Computed minimum direct gaps of selected crystals of two elements

We calculated the minimum direct gaps of 19 crystals of two elements with G0W0@PBE, using ABINIT. The results are summarized in the table. The structures used here come from an earlier relaxation with PBEsol. The column for mean atomic mass needs no calculation, since the formula determines it.

\begin{tabular}{lrrr}
\hline
crystal & structure & mean atomic mass (u) & minimum direct gap (eV) \\
\hline
Be2C & antifluorite & 10 & 5.317 \\
MgO2 & R-3m & 19 & 5.337 \\
AlN & wurtzite & 20 & 5.651 \\
Na2O & Pn-3m & 21 & 1.213 \\
NaCl & rock salt & 29 & 8.118 \\
ScN & P6\_3/mmc & 29 & 2.214 \\
Mg2Ge & antifluorite & 40 & 1.593 \\
BAs & wurtzite & 43 & 2.760 \\
Li2Te & antifluorite & 47 & 4.699 \\
Cu2O & R-3m & 48 & 2.160 \\
MgSe & NiAs type & 52 & 3.573 \\
SrCl2 & Pnnm & 53 & 7.995 \\
LiI & wurtzite & 67 & 6.391 \\
CdS & wurtzite & 72 & 2.247 \\
InP & zinc blende & 73 & 1.281 \\
BaO & rock salt & 77 & 3.063 \\
RbBr & zinc blende & 83 & 6.977 \\
CsBr & rock salt & 106 & 6.710 \\
Cs3Bi & Fm-3m & 152 & 1.503 \\
\hline
\end{tabular}

- The minimum direct gap is largest for NaCl and smallest for Na2O, with values of 8.118 eV and 1.213 eV.
- In this table, the mean atomic mass and the minimum direct gap show no clear relation to each other.
- A similar mean atomic mass does not mean a similar minimum direct gap. For MgSe and SrCl2, the mean atomic mass is 52 u and 53 u, while the minimum direct gap is 3.573 eV and 7.995 eV.